The table lists volume per atom, band gap and density for 8 crystals of three elements, calculated with revPBE+D3(BJ) in CP2K 2026.2. The mean atomic mass needs no calculation, since the formula already fixes it.

| crystal | structure | volume per atom (Å³) | mean atomic mass (u) | band gap (eV) | density (g/cm³) |
|---|---|---|---|---|---|
| Ge2N2O | Cmc2_1 | 13.695 | 38 | 2.8 | 4.590 |
| Mg3ZnO4 | Pm-3m | 9.559 | 25 | 2.3 | 4.393 |
| MgCdTe2 | I-42d | 33.553 | 98 | 1.7 | 4.849 |
| CsPbBr3 | cubic perovskite | 42.396 | 116 | 1.6 | 4.542 |
| ZnCdTe2 | I-42d | 30.871 | 108 | 1.1 | 5.823 |
| GeSnO4 | I-4m2 | 12.494 | 43 | 0.9 | 5.656 |
| CsAuBr3 | I4/mmm | 34.776 | 114 | 0.4 | 5.439 |
| Al2BiP | R-3m | 19.649 | 73 | 0.0 | 6.210 |

For the volume per atom, the two ends of the table are Mg3ZnO4 at 9.559 Å³ and CsPbBr3 at 42.396 Å³. Crystals with a higher mean atomic mass mostly have a larger volume per atom as well. The tendency does not hold for ZnCdTe2 and MgCdTe2. The mean atomic mass of ZnCdTe2 is higher, at 108 u against 98 u, but its volume per atom is smaller: 30.871 Å³ against 33.553 Å³.